## Density of states near the Fermi level, degree of spin polarisation near the Fermi level, maximum atomic spin moment and lattice parameter a for crystals of space group P3m1 that contain selenium

Each row holds one of 8 crystals of space group P3m1 that contain selenium. The columns give the density of states near the Fermi level, degree of spin polarisation near the Fermi level, maximum atomic spin moment and lattice parameter a, calculated with rev-vdW-DF2 in VASP 6.6.1.

| crystal | DOS within 0.2 eV of the Fermi level (states/eV per atom) | degree of spin polarisation (%) | max. spin moment of an atom (μB) | a (Å) |
|---|---|---|---|---|
| Cr2PtTe4Se2 | 0.4 | 41.30 | 2.8 | 3.847 |
| HfVSnSe6 | 0.3 | 66.06 | 1.3 | 3.695 |
| TiVSnSe6 | 0.4 | 46.35 | 1.2 | 3.621 |
| VSn2SeS5 | 0.2 | 90.56 | 1.2 | 3.585 |
| HfVSe2S2 | 0.3 | 74.75 | 1.1 | 3.518 |
| VSnTe3Se | 0.5 | 7.68 | 1.0 | 3.643 |
| V2Te2SeS | 0.7 | 30.81 | 0.8 | 3.377 |
| PdReSe2S2 | 0.6 | 67.00 | 0.7 | 3.496 |

In most cases, the crystal with the larger lattice parameter a also has the larger maximum atomic spin moment. Some pairs break this pattern. Against the trend, the maximum atomic spin moment of VSnTe3Se is smaller than that of VSn2SeS5, at 1.0 μB against 1.2 μB. This holds although the lattice parameter a of VSnTe3Se is larger, at 3.643 Å against 3.585 Å. Split the table by whether the crystals contain sulfur. The 4 that do have a mean lattice parameter a of 3.494 Å. The others average 3.701 Å.